**Calculated shear modulus, longitudinal speed of sound and formation energy of crystals of four elements**

For 20 crystals of four elements, the shear modulus, longitudinal speed of sound and formation energy were calculated with SevenNet-l3i5+D3(BJ), using SevenNet 0.13.0, and are summarised in the table.

\begin{tabular}{lrrrr}
\hline
crystal & structure & shear modulus (GPa) & longitudinal speed of sound (km/s) & formation energy (eV/atom) \\
\hline
ScGaCu2O4 & P-3m1 & 47 & 6.37 & -1.8442 \\
MgZn4CdTe6 & Cm & 15 & 3.50 & -0.4439 \\
AlGaIn2O6 & P-6m2 & 77 & 6.76 & -2.0730 \\
Sr2NbAlO6 & P4/mmm & 100 & 7.54 & -2.9885 \\
AlGa2As3N6 & Cm & 40 & 5.46 & -0.2441 \\
Al3InSbAs3 & Cm & 25 & 4.66 & -0.2661 \\
AlCuNCl & P3m1 & 47 & 6.70 & -0.8122 \\
MgZn4CdO6 & Cm & 33 & 5.65 & -1.5747 \\
MgZn2CdO4 & Pm & 32 & 5.59 & -1.6321 \\
LaScAl2O6 & P-3m1 & 64 & 7.27 & -3.1855 \\
Ga3In2As4N & R3m & 22 & 4.00 & -0.1530 \\
Sc2TaNbO8 & Cm & 48 & 6.78 & -3.1050 \\
LiBiSCl2 & Cmcm & 17 & 3.34 & -1.2274 \\
B5SbAs2P2 & Imm2 & 72 & 7.00 & -0.0844 \\
MgZnGe2O6 & Pmc2\_1 & 103 & 7.66 & -1.8477 \\
LaSc2AlO6 & R3 & 79 & 7.33 & -3.4274 \\
Zn2AlAgO4 & I-42m & 27 & 5.36 & -1.6297 \\
Na2La2Si3O10 & I4/mmm & 69 & 5.90 & -2.8155 \\
NaCaBO3 & C2/c & 28 & 6.15 & -2.6098 \\
Ge3SnBi4O14 & R-3m & 72 & 5.77 & -1.5484 \\
\hline
\end{tabular}

Of the crystals listed, MgZnGe2O6 has the highest shear modulus, at 103 GPa, and MgZn4CdTe6 the lowest, at 15 GPa. A general tendency is seen: as the longitudinal speed of sound becomes higher, the shear modulus mostly becomes higher too. One departure from this is found for AlCuNCl compared with Ge3SnBi4O14. The longitudinal speed of sound is higher for AlCuNCl (6.70 km/s against 5.77 km/s), but the shear modulus is lower (47 GPa against 72 GPa). Averaged over the 3 crystals that contain cadmium, the shear modulus is 27 GPa. For the remaining crystals the average is 55 GPa.